Here are 11 point defects in crystals that contain cadmium. For each one we give the change in volume per atom and distance to the site's neighbours, calculated with PBEsol in VASP.

```
crystal     crystal structure                                                              defect  change in volume (%)  mean distance to neighbours (Å)
CdO                  wurtzite  In-doped, −1% biaxial strain in the (0001) plane, cell of 36 atoms                 0.098                            2.085
ZnCdO2                   P3m1                                                             12.5% N                −0.486                            2.000
ZnCd3Se2S2               P3m1                                           I-doped, cell of 32 atoms                 2.799                            2.943
Cd4Te3Se                  R3m                                                              25% In                 4.587                            2.852
Mg3CdTe3Se               Pmm2                                          Ga-doped, cell of 32 atoms                 0.253                            2.722
Zn5CdS6                   R3m                                                              20% Al                 2.049                            2.319
HgCdSe2                Pmn2_1                                                            6.25% Bi                 1.505                            2.794
ZnCd6Te7                   Cm                                                            8.33% In                 1.382                            2.908
LiCd5O3F5                 R3m                                          Ga-doped, cell of 28 atoms                −3.684                            1.892
Cd2HgS3                  P3m1                                                              25% In                 2.737                            2.581
CdP2                   Pna2_1                                          Ge-doped, cell of 24 atoms                 1.280                            2.310
```

- Compare the distance to the site's neighbours with the change in volume per atom. On the whole, a larger distance to the site's neighbours comes with a larger change in volume per atom.
- ZnCd6Te7 with 8.33% In and Cd2HgS3 with 25% In break the pattern. ZnCd6Te7 with 8.33% In has the larger distance to the site's neighbours, at 2.908 Å against 2.581 Å. Its change in volume per atom, 1.382 %, is smaller than the 2.737 % of Cd2HgS3 with 25% In.
- The change in volume per atom spans a range from −3.684 % for Ga-doped LiCd5O3F5 to 4.587 % for Cd4Te3Se with 25% In.
- The 3 crystals that contain oxygen have a mean change in volume per atom of −1.357 %. For the others the mean is 2.074 %.